**Table of outward shift of the neighbours and maximum shift of a host atom for iron vacancies in crystals that contain nickel**

The table lists 7 iron vacancies in crystals that contain nickel together with their outward shift of the neighbours and maximum shift of a host atom, calculated with EAM in LAMMPS.

```json
[
  {"crystal": "Fe2Ni3Pt3", "crystal structure": "Pmm2", "defect": "Fe vacancy (site 1 of 2), cell of 31 atoms", "mean outward shift of neighbours (Å)": -0.035, "max. shift of a host atom (Å)": 0.137},
  {"crystal": "FeNi3", "crystal structure": "Cu3Au type", "defect": "Fe vacancy, cell of 31 atoms", "mean outward shift of neighbours (Å)": -0.026, "max. shift of a host atom (Å)": 0.026},
  {"crystal": "Fe3Ni", "crystal structure": "Fm-3m", "defect": "Fe vacancy (next to 4 Fe and 4 Ni), cell of 31 atoms", "mean outward shift of neighbours (Å)": -0.076, "max. shift of a host atom (Å)": 0.103},
  {"crystal": "FeNi4", "crystal structure": "I4/m", "defect": "Fe vacancy, cell of 29 atoms", "mean outward shift of neighbours (Å)": -0.029, "max. shift of a host atom (Å)": 0.041},
  {"crystal": "Fe7Ni", "crystal structure": "Cmmm", "defect": "Fe vacancy (site 4 of 4), cell of 31 atoms", "mean outward shift of neighbours (Å)": -0.066, "max. shift of a host atom (Å)": 0.094},
  {"crystal": "FeNi", "crystal structure": "WC type", "defect": "Fe vacancy, cell of 35 atoms", "mean outward shift of neighbours (Å)": -0.020, "max. shift of a host atom (Å)": 0.024},
  {"crystal": "FeNi6Pt", "crystal structure": "P4/mmm", "defect": "Fe vacancy, cell of 31 atoms", "mean outward shift of neighbours (Å)": -0.030, "max. shift of a host atom (Å)": 0.038}
]
```

The outward shift of the neighbours and the maximum shift of a host atom tend to move in opposite directions across the table. Of the Fe vacancy in Fe2Ni3Pt3 and the Fe vacancy in Fe3Ni, it is the Fe vacancy in Fe2Ni3Pt3 that has the larger outward shift of the neighbours (-0.035 Å, against -0.076 Å for the Fe vacancy in Fe3Ni). Its maximum shift of a host atom, however, is larger: 0.137 Å against 0.103 Å. The maximum shift of a host atom ranges from 0.024 Å for the Fe vacancy in FeNi to 0.137 Å for the Fe vacancy in Fe2Ni3Pt3.